Listed below are the volume per atom and lattice parameter c of 11 crystals of the CdI2 type, as calculated with SevenNet-0 in SevenNet.

| crystal | volume per atom (Å³) | c (Å) |
|---|---|---|
| CoIr2 | 13.3 | 6.405 |
| Al2Ru | 14.5 | 6.349 |
| Al2Cu | 14.6 | 6.162 |
| CoNi2 | 10.9 | 6.102 |
| Sc2C | 18.0 | 5.650 |
| Ti2Se | 18.0 | 5.640 |
| BaSn2 | 36.8 | 5.453 |
| IrTe2 | 25.1 | 5.380 |
| Ta2C | 14.0 | 4.964 |
| Ti2O | 12.3 | 4.810 |
| V2C | 11.0 | 4.524 |

A clear correlation between volume per atom and lattice parameter c is not found in the present data. The largest volume per atom in the table is found for BaSn2 (36.8 Å³), and the smallest volume per atom for CoNi2 (10.9 Å³).